Crystals that contain titanium, with computed minimum optical phonon frequency, volume per atom and density of states near the Fermi level

The table below lists the minimum optical phonon frequency, volume per atom and density of states near the Fermi level of 6 crystals that contain titanium, as calculated with RPBE in SIESTA 5.4.2.

| crystal | structure | min. optical phonon at Γ (cm⁻¹) | volume per atom (Å³) | DOS within 0.2 eV of the Fermi level (states/eV per atom) |
|---|---|---|---|---|
| TiNbCl6 | Fm-3m | -52.53 | 28.7 | 0.696 |
| Ti2SiGe | C2/m | 82.16 | 16.0 | 0.568 |
| TiTaSi2 | Cmmm | -38.54 | 15.7 | 0.548 |
| TiWC | P3m1 | 175.66 | 12.8 | 0.315 |
| TiMoN2 | P-3m1 | 211.35 | 10.1 | 0.310 |
| TiCdSO2 | P4/mmm | -258.98 | 15.3 | 0.138 |

The density of states near the Fermi level ranges from 0.138 states/eV per atom for TiCdSO2 to 0.696 states/eV per atom for TiNbCl6. On the whole, a larger volume per atom is accompanied by a higher density of states near the Fermi level, though some exceptions occur. If TiCdSO2 is compared with TiWC, the tendency is seen to be reversed. The volume per atom of TiCdSO2 (15.3 Å³) is larger than that of TiWC (12.8 Å³), whereas its density of states near the Fermi level (0.138 states/eV per atom) is lower than that of TiWC (0.315 states/eV per atom).

It should be observed that the negative entries in the phonon table stand for imaginary frequencies. Their presence means that the structure is unstable in this form.